The lattice parameter b and volume per atom of crystals of space group Pmmm as calculated

Listed here are the lattice parameter b and volume per atom of 10 crystals of space group Pmmm, each value calculated with MS2 in VASP.

<table>
<tr><th>crystal</th><th>b (Å)</th><th>volume per atom (Å³)</th></tr>
<tr><td>Ti2TaCoSi4</td><td>4.3972</td><td>13.875</td></tr>
<tr><td>Ti2TaRuSi4</td><td>4.4634</td><td>14.368</td></tr>
<tr><td>Ti2TaPdSi4</td><td>4.4132</td><td>14.582</td></tr>
<tr><td>Ti2TaPtSi4</td><td>4.4935</td><td>14.613</td></tr>
<tr><td>Ta3W5</td><td>4.4950</td><td>16.141</td></tr>
<tr><td>Mg3PtTe2Se2</td><td>5.5862</td><td>22.376</td></tr>
<tr><td>Mg3CdTe2Se2</td><td>5.7085</td><td>23.743</td></tr>
<tr><td>Mg3HgTe2Se2</td><td>5.6535</td><td>23.976</td></tr>
<tr><td>Mg3SnTe2Se2</td><td>5.9243</td><td>24.866</td></tr>
<tr><td>CsSnIBrCl</td><td>5.8661</td><td>40.561</td></tr>
</table>

In this table the largest volume per atom belongs to CsSnIBrCl, with 40.561 Å³, and the smallest volume per atom to Ti2TaCoSi4, with 13.875 Å³. The volume per atom tends to grow with the lattice parameter b, with some exceptions. One deviation concerns Ti2TaRuSi4 and Ti2TaPdSi4: with 4.4634 Å against 4.4132 Å, Ti2TaRuSi4 has the larger lattice parameter b, yet its volume per atom, 14.368 Å³, is smaller than the 14.582 Å³ of Ti2TaPdSi4.